Crystals that contain chlorine: calculated density and band gap

For 13 crystals that contain chlorine, the density and band gap were obtained from rev-vdW-DF2 calculations in Quantum ESPRESSO 7.5 and are collected in the following table.

<table>
<tr><th>crystal</th><th>structure</th><th>density (g/cm³)</th><th>band gap (eV)</th></tr>
<tr><td>HgCl2</td><td>P4_2/nmc</td><td>5.4</td><td>1.48</td></tr>
<tr><td>AuCl</td><td>I4/mmm</td><td>9.0</td><td>0.00</td></tr>
<tr><td>LiCl</td><td>CsCl type</td><td>2.0</td><td>4.45</td></tr>
<tr><td>Ta4WN4Cl4</td><td>P3m1</td><td>8.1</td><td>0.00</td></tr>
<tr><td>YCl</td><td>CsCl type</td><td>5.1</td><td>0.00</td></tr>
<tr><td>W4PCl</td><td>P4mm</td><td>12.9</td><td>0.00</td></tr>
<tr><td>BeCl2</td><td>fluorite</td><td>2.5</td><td>1.91</td></tr>
<tr><td>Ge3SnAsS2Cl</td><td>Pm</td><td>4.5</td><td>0.48</td></tr>
<tr><td>Ge3SnCl8</td><td>P-6m2</td><td>3.0</td><td>1.96</td></tr>
<tr><td>CdGe2Cl6</td><td>P-3m1</td><td>3.4</td><td>2.54</td></tr>
<tr><td>TaBiP2Cl2</td><td>P-6m2</td><td>6.9</td><td>0.00</td></tr>
<tr><td>MgCl2</td><td>R-3m</td><td>2.4</td><td>5.34</td></tr>
<tr><td>PtBrCl</td><td>Cc</td><td>6.8</td><td>0.70</td></tr>
</table>

In most cases, the band gap is smaller where the density is higher. A deviation is observed for HgCl2 compared with Ge3SnAsS2Cl. Its density is higher (5.4 g/cm³ against 4.5 g/cm³), but its band gap (1.48 eV) is larger than that of Ge3SnAsS2Cl (0.48 eV).

Another deviation is observed for CdGe2Cl6, whose density is higher than that of BeCl2 (3.4 g/cm³ versus 2.5 g/cm³). Nevertheless, the band gap obtained for CdGe2Cl6, 2.54 eV, is larger than the 1.91 eV found for BeCl2. The lowest density is obtained for LiCl, with 2.0 g/cm³, and the highest for W4PCl, with 12.9 g/cm³.